# A comparison of electron affinity, band gap and ionisation energy across films with (110) faces

Using r2SCAN in VASP 6.6.1, I worked out the electron affinity, band gap and ionisation energy for 20 films with (110) faces, and these calculated values make up the table below. Prior to the calculations reported here, each structure was relaxed with PBEsol.

| crystal | crystal structure | film | electron affinity (eV) | band gap (eV) | ionisation energy (eV) |
|---|---|---|---|---|---|
| CdO(110) | zinc blende | 10.8 Å | 5.255 | 0.66 | 5.9 |
| MgSiAs2(110) | I-42d | 6.3 Å | 4.729 | 0.57 | 5.3 |
| GeS2(110) | I-42d | 11.8 Å | 4.539 | 2.38 | 6.9 |
| CdGeP2(110) | I-42d | 4.0 Å | 4.380 | 1.46 | 5.8 |
| AlP(110) | zinc blende | 7.7 Å | 4.358 | 1.70 | 6.1 |
| MgGeAs2(110) | I-42d | 4.2 Å | 4.287 | 1.33 | 5.6 |
| GaAgSe2(110) | I-42d | 8.4 Å | 4.143 | 1.76 | 5.9 |
| GaSb(110) | zinc blende | 17.3 Å | 3.974 | 0.68 | 4.6 |
| AgGaS2(110) | I-42d | 4.0 Å | 3.585 | 2.90 | 6.5 |
| MgCdSe2(110) | I-42d | 4.2 Å | 3.432 | 2.91 | 6.3 |
| Al5Ga2N7(110) | – | 11 Å, Ga at the surface | 3.304 | 2.88 | 6.2 |
| SiGe(110) | zinc blende | 7.8 Å, H-capped | 3.258 | 1.49 | 4.7 |
| Si2N2O(110) | Cmc2_1 | 9.4 Å | 2.743 | 4.22 | 7.0 |
| PbSnS2(110) | P4/mmm | 5.8 Å | 2.714 | 1.67 | 4.4 |
| MgF2(110) | rutile | 13.1 Å | 2.537 | 6.85 | 9.4 |
| MgSiN2(110) | – | 10 Å, Mg at the surface | 2.395 | 3.14 | 5.5 |
| YScN2(110) | P4/mmm | 4.7 Å | 2.122 | 0.76 | 2.9 |
| YbH2(110) | Pnma | 4.4 Å | 1.182 | 3.45 | 4.6 |
| BaZnF4(110) | Cmc2_1 | 12.1 Å | 1.089 | 5.29 | 6.4 |
| C(110) | diamond | 3.8 Å, H-capped | 0.726 | 3.21 | 3.9 |

- MgF2(110) comes out with the largest band gap in the table, 6.85 eV, whilst MgSiAs2(110) has the smallest band gap, 0.57 eV.
- There is a general tendency for the band gap to be smaller where the electron affinity is larger.
- AgGaS2(110) and YScN2(110) are a case where the tendency fails, since AgGaS2(110) has the larger electron affinity (3.585 eV compared with 2.122 eV) but a band gap that is larger (2.90 eV compared with 0.76 eV).